Calculated maximum gap near the Fermi level and defect formation energy for point defects in crystals that contain indium

The values in the table are computed ones: the maximum gap near the Fermi level and defect formation energy of 10 point defects in crystals that contain indium, from PBE runs in SIESTA.

```
crystal      crystal structure                                             defect  max. gap near the Fermi level (eV)  defect formation energy (eV)
Cs2LiInBr6               Fm-3m                       Cs vacancy, cell of 29 atoms                                 2.1                          5.39
InHO2                   Pmn2_1                        H vacancy, cell of 31 atoms                                 0.8                          2.81
AlIn3N4                    R3m  Al-on-In antisite (site 3 of 3), cell of 32 atoms                                 0.2                         −2.98
AlInP2                   P-4m2                   P interstitial, cell of 33 atoms                                 1.0                          3.34
AlIn5N6                   P3m1          N vacancy (site 4 of 6), cell of 35 atoms                                 0.3                          2.19
Sc4InN5                   C2/m                  Li interstitial, cell of 31 atoms                                 0.7                          2.59
Al2InSb3                  P3m1  In-on-Al antisite (site 2 of 2), cell of 24 atoms                                 0.5                          0.17
Al8GaInAs10                 Cm         Al vacancy (site 3 of 8), cell of 39 atoms                                 1.1                          3.83
Sc3InN4                   C2/m         N vacancy (next to 6 Sc), cell of 31 atoms                                 0.7                          4.20
AlGaIn2O6                   R3                Ga-on-Al antisite, cell of 40 atoms                                 1.9                          3.01
```

The Cs vacancy in Cs2LiInBr6 has the highest defect formation energy in the table, at 5.39 eV, and the Al-on-In antisite in AlIn3N4 has the lowest defect formation energy, at −2.98 eV. Most crystals with a larger maximum gap near the Fermi level also show a higher defect formation energy, but this holds as a tendency rather than a rule. The tendency does not hold for the Ga-on-Al antisite in AlGaIn2O6 and the N vacancy in Sc3InN4. The maximum gap near the Fermi level of the Ga-on-Al antisite in AlGaIn2O6 is larger, 1.9 eV compared with 0.7 eV, but its defect formation energy, 3.01 eV, is lower than that of the N vacancy in Sc3InN4, 4.20 eV. The 6 crystals that contain aluminium have a mean defect formation energy of 1.59 eV, the others one of 3.75 eV.

We treat the defects as neutral, and the defect energies assume that atoms are exchanged with the pure elements.